Using VASP with r2SCAN, we computed the band gap, density and volume per atom for a set of 7 crystals of space group R-3, listed in the table that follows.

| crystal | band gap (eV) | density (g/cm³) | volume per atom (Å³) |
|---|---|---|---|
| La3Ni2 | 0.00 | 7.0 | 25.357 |
| Zr3Hf3AlPb | 0.00 | 10.0 | 21.681 |
| Zr3Hf3AlSn | 0.00 | 9.3 | 21.418 |
| Zr3Hf3AlGe | 0.00 | 9.2 | 20.508 |
| Si | 0.00 | 2.6 | 18.144 |
| KSbO3 | 3.54 | 4.5 | 15.394 |
| BaTiB2O6 | 2.88 | 4.1 | 12.121 |

As a rule, though not without exceptions, a crystal with a larger band gap in this table has a smaller volume per atom. An exception to this trend shows up with KSbO3 and BaTiB2O6. Although KSbO3 has the larger band gap of the two (3.54 eV against 2.88 eV), its volume per atom is larger, at 15.394 Å³ against 12.121 Å³.